## Table of Young's modulus, longitudinal speed of sound, volume per atom and transverse speed of sound for crystals that contain niobium

Using the unnamed code with PBE, we calculated the Young's modulus, longitudinal speed of sound, volume per atom and transverse speed of sound for 9 crystals that contain niobium. The table shows what came out.

| crystal | structure | Young's modulus (GPa) | longitudinal speed of sound (km/s) | volume per atom (Å³) | transverse speed of sound (km/s) |
|---|---|---|---|---|---|
| NbVW2 | P2/m | 208 | 5.04 | 15.899 | 2.40 |
| NbMoN2 | P-3m1 | 513 | 8.37 | 10.473 | 4.91 |
| NaNbO3 | cubic perovskite | 261 | 8.59 | 12.573 | 4.89 |
| TaNb5N6 | P-62m | 534 | 8.13 | 10.944 | 4.87 |
| NbSbO4 | Pnna | 59 | 4.32 | 14.281 | 2.01 |
| TiNbN2 | Fd-3m | 396 | 8.53 | 10.194 | 4.75 |
| TiNb | CsCl type | 24 | 4.68 | 17.434 | 1.11 |
| NbIr3 | Cu3Au type | 502 | 5.65 | 15.078 | 3.34 |
| NbVW2 | C2/m | 197 | 4.99 | 15.898 | 2.32 |

On the whole, the transverse speed of sound goes up with the longitudinal speed of sound: where the longitudinal speed of sound is higher, the transverse speed of sound tends to be higher too. Not every pair fits. NaNbO3 has a longitudinal speed of sound of 8.59 km/s and NbMoN2 one of 8.37 km/s, so the longitudinal speed of sound of NaNbO3 is higher, but the transverse speed of sound of NaNbO3 is lower: 4.89 km/s, compared with 4.91 km/s for NbMoN2. Averaged over the 3 crystals that contain nitrogen, the transverse speed of sound is 4.84 km/s. For the rest it is 2.68 km/s.